## Calculated density and mean nearest-neighbour distance of crystals that contain gallium

The following table gives calculated values of density and mean nearest-neighbour distance for 8 crystals that contain gallium. The calculations were carried out in UPET at the PET-MAD-S 1.6 level. The mean atomic mass in the table is not a result of the calculations but follows directly from the chemical formula. Whether every one of these crystals can be made is not something these calculations reveal, and some of them exist only on paper.

```
crystal   structure  density (g/cm³)  mean atomic mass (u)  mean nearest-neighbour distance (Å)
AlGaBiN        Pmm2             6.85                 79.92                                 2.16
ZnGa2Se4        I-4             5.09                 74.39                                 2.43
LiGaAg2     Heusler             7.75                 73.10                                 2.73
GaGe       wurtzite             5.23                 71.18                                 2.43
VGaPb2O6     P4/mmm             8.95                 63.11                                 2.05
GaN         WC type             7.07                 41.87                                 2.15
AlGaPN           Pm             3.87                 35.42                                 2.04
Sc3GaO6          R3             4.47                 30.06                                 2.01
```

The mean nearest-neighbour distance of LiGaAg2, 2.73 Å, is the largest in the set, whereas that of Sc3GaO6, 2.01 Å, is the smallest. Crystals with a higher mean atomic mass tend to have a larger mean nearest-neighbour distance as well, although the trend is not strict. One pair that departs from this trend is AlGaBiN and LiGaAg2. Although the mean atomic mass of AlGaBiN is higher (79.92 u compared with 73.10 u), its mean nearest-neighbour distance of 2.16 Å is smaller than the 2.73 Å found for LiGaAg2.